We report calculated densities of states near the Fermi level for 15 crystals that contain iridium. Calculations used PBE in CP2K. Geometries were taken from a preceding PBEsol relaxation. The mean atomic masses listed are formula-based values, not calculation results. Such calculations give no indication of whether every crystal here can be made. Some are hypothetical.

| crystal | structure | mean atomic mass (u) | DOS within 0.2 eV of the Fermi level (states/eV per atom) |
|---|---|---|---|
| LaIr5 | P6/mmm | 183 | 1.254 |
| TiIr4Mo | F-43m | 152 | 1.304 |
| Ir4SiGe | R-3m | 145 | 0.867 |
| Ir3Ru4 | R-3m | 140 | 0.916 |
| CuIr | Pmmn | 128 | 1.034 |
| TaAlNiIr | P4mm | 115 | 0.552 |
| NiCu2Ir2Ru3 | C222 | 109 | 1.186 |
| Cu5AgPtIr | Pmm2 | 102 | 0.454 |
| NbCoNiIr | Pmmm | 101 | 0.547 |
| GaCu2Ir | Heusler | 97 | 0.450 |
| Cu5Ir | C2/m | 85 | 0.563 |
| IrWO4 | Cmmm | 73 | 0.269 |
| ZrNb2IrSi4 | Pm | 73 | 0.430 |
| Al4Cu5Ir | C2/m | 62 | 0.355 |
| CoNi2IrSi4 | Pm | 60 | 0.354 |

Among the listed crystals, density of states near the Fermi level is highest for TiIr4Mo (1.304 states/eV per atom) and lowest for IrWO4 (0.269 states/eV per atom). Crystals with a higher mean atomic mass tend to have a higher density of states near the Fermi level. Ir4SiGe deviates from this trend: its mean atomic mass (145 u) exceeds that of NiCu2Ir2Ru3 (109 u), yet its density of states near the Fermi level (0.867 states/eV per atom) is lower than that of NiCu2Ir2Ru3 (1.186 states/eV per atom). A second exception is Cu5AgPtIr against Cu5Ir: the mean atomic mass of Cu5AgPtIr is higher (102 u against 85 u), yet its density of states near the Fermi level is lower (0.454 states/eV per atom against 0.563 states/eV per atom).